## Crystals that contain germanium compared by densities of states near the Fermi level

We calculated the densities of states near the Fermi level of 6 crystals that contain germanium with PBE+D3(BJ) in Quantum ESPRESSO 7.5, and the results are listed below. The crystal structures had been relaxed beforehand with PBEsol. The mean atomic mass is fixed by the formula, so it is not a calculated result like the rest.

```
crystal           mean atomic mass (u)  DOS within 0.2 eV of the Fermi level (states/eV per atom)
Si2GeC (Pm)                       35.2                                                      0.067
ZnGeAsP (P3m1)                    61.0                                                      0.095
Si4Ge3C (Amm2)                    42.8                                                      0.122
Ge3Pb4C (Amm2)                   132.3                                                      0.270
LaAl2Ge2 (P-3m1)                  67.6                                                      0.364
LaMg2Ge2 (P-3m1)                  66.6                                                      0.538
```

On the whole, crystals with a higher density of states near the Fermi level also have a higher mean atomic mass, though not every pair follows this. LaMg2Ge2 goes against this: its density of states near the Fermi level is higher than that of Ge3Pb4C (0.538 states/eV per atom against 0.270 states/eV per atom), yet its mean atomic mass is lower (66.6 u against 132.3 u). On average, the density of states near the Fermi level is 0.153 states/eV per atom for the 3 crystals that contain carbon and 0.332 states/eV per atom for the rest.